Calculated effective hole mass and maximum atomic spin moment for crystals that contain manganese

Here are 8 crystals that contain manganese. For each one the table gives the effective hole mass and maximum atomic spin moment. These are calculated values, from PBE runs in VASP.

| crystal | structure | hole mass (mₑ) | max. spin moment of an atom (μB) |
|---|---|---|---|
| MgMnTe2 | Pmn2_1 | 0.339 | 4.307 |
| NaMn2InS4 | I-42m | 1.755 | 4.101 |
| NaMn2InSe4 | I-42m | 1.629 | 4.148 |
| Ca3Mn2O7 | Cmcm | 2.321 | 2.661 |
| Li2Mn3CdO8 | R-3m | 1.717 | 2.800 |
| Mn2BiI | P-6m2 | 0.383 | 4.016 |
| MnZn4S5 | P3m1 | 0.659 | 4.296 |
| NaMn2InTe4 | I-42m | 1.388 | 4.127 |

Crystals with a larger maximum atomic spin moment tend to have a smaller effective hole mass. The rule is not strict. NaMn2InSe4 and Mn2BiI break the pattern. With 4.148 μB against 4.016 μB, NaMn2InSe4 has the larger maximum atomic spin moment. Its effective hole mass of 1.629 mₑ is larger than the 0.383 mₑ of Mn2BiI. The largest effective hole mass belongs to Ca3Mn2O7, with 2.321 mₑ. The smallest effective hole mass belongs to MgMnTe2, with 0.339 mₑ. Down one group of the periodic table the effective hole mass falls step by step: NaMn2InS4 1.755 mₑ, NaMn2InSe4 1.629 mₑ, NaMn2InTe4 1.388 mₑ.